## Volumes per atom of crystals that contain samarium

The volumes per atom of 11 crystals that contain samarium are shown below. They were computed with VASP at the PBE level. The mean atomic mass comes from the formula alone, not from the calculations.

| crystal | structure | volume per atom (Å³) | mean atomic mass (u) |
|---|---|---|---|
| SmTa3Cl2 | P3m1 | 22.33 | 127 |
| SmGaTe3 | cubic perovskite | 30.82 | 121 |
| Sm3H | Cmmm | 25.79 | 113 |
| SmZn3I2 | Cmmm | 29.19 | 100 |
| Sm2RhB2 | P6/mmm | 20.62 | 85 |
| LiSm | CsCl type | 27.09 | 79 |
| SmNiC2 | Amm2 | 13.22 | 58 |
| SmO3 | Fm-3m | 10.13 | 50 |
| SmO3 | P6/mmm | 11.23 | 50 |
| SmH3 | P6_3/mmc | 10.43 | 38 |
| SmBeB4 | P6/mmm | 9.04 | 34 |

The table shows a tendency. The larger the volume per atom, the higher the mean atomic mass, in most cases. The tendency does not hold for SmZn3I2 and SmTa3Cl2. The volume per atom of SmZn3I2 is larger: 29.19 Å³ against 22.33 Å³. But its mean atomic mass is lower: 100 u against 127 u. Of the crystals in the table, SmGaTe3 has the largest volume per atom, at 30.82 Å³. SmBeB4 has the smallest, at 9.04 Å³.